# Calculated maximum gap near the Fermi level and maximum shift of a host atom of point defects in crystals that contain antimony

Using PBE in the unnamed plane-wave code, maximum gap near the Fermi level and maximum shift of a host atom were calculated for 13 point defects in crystals that contain antimony, and the table gives the results.

```
crystal	crystal structure	defect	max. gap near the Fermi level (eV)	max. shift of a host atom (Å)
ZnSb2O4	P4_2/mbc	Li interstitial, cell of 29 atoms	2.025	0.79
Ba2AlSbO6	P4/mmm	O vacancy (next to 1 Al and 1 Sb), cell of 29 atoms	1.253	0.27
Al3InSb2P2	Cm	In-on-Al antisite (site 1 of 3), cell of 32 atoms	0.782	0.14
Bi3SbTe6	–	Bi vacancy (site 1 of 3), sheet, cell of 19 atoms	0.713	2.14
Al2InSb3	Cm	Al-on-In antisite (site 2 of 2), cell of 24 atoms	0.631	0.13
KBa4Sb3O	I4/mcm	O vacancy, cell of 35 atoms	0.587	0.34
BiSbTe3	–	Te vacancy (next to 3 Bi and 3 Sb), sheet, cell of 34 atoms	0.577	0.38
Bi2Sb2Te5Se	Cm	Sb vacancy (site 2 of 2), cell of 29 atoms	0.441	0.61
Al2SbAs	P-4m2	Al vacancy, cell of 31 atoms	0.369	0.48
GaSb3Te2Se4	–	Te-on-Sb antisite (next to 6 Se), sheet, cell of 20 atoms	0.333	0.23
Al2Ga3SbAs4	Imm2	Ga vacancy (site 1 of 3), cell of 29 atoms	0.332	0.18
Al3In2Sb5	R3m	In interstitial, cell of 31 atoms	0.309	0.31
InSb	zinc blende	Sb vacancy, cell of 31 atoms	0.216	0.71
```

No clear link between the maximum gap near the Fermi level and the maximum shift of a host atom can be seen here. With 2.025 eV, the Li interstitial in ZnSb2O4 has the largest maximum gap near the Fermi level in the table, while the Sb vacancy in InSb has the smallest, 0.216 eV.